Using VASP 6.6.1 and PBEsol, we calculated the Poisson's ratio and c-axis thermal expansion coefficient at 300 K of 9 crystals that contain platinum, and the table that follows lists them for each crystal.

```
crystal	structure	Poisson's ratio	c-axis thermal expansion coefficient at 300 K (×10⁻⁶/K)
Al3Pt	P-6m2	0.38	11.3
CuPtSb2	P-3m1	0.36	7.1
AgPt	P-3m1	0.35	12.9
PtSn	NiAs type	0.35	7.4
CuPt	R-3m	0.33	14.1
CoPtO2	R-3m	0.32	4.0
Cs2PtC2	P-3m1	0.32	-7.0
Rb2PtC2	P-3m1	0.31	-6.9
K2PtC2	P-3m1	0.30	-7.2
```

On the whole, the Poisson's ratio rises along with the c-axis thermal expansion coefficient at 300 K: where the c-axis thermal expansion coefficient at 300 K is larger, the Poisson's ratio is usually higher too. Not every pair follows the trend. Compare CuPt and CuPtSb2: the c-axis thermal expansion coefficient at 300 K is 14.1 ×10⁻⁶/K for CuPt and 7.1 ×10⁻⁶/K for CuPtSb2, while the Poisson's ratio is 0.33 and 0.36, so here the Poisson's ratio is lower for the crystal whose c-axis thermal expansion coefficient at 300 K is larger.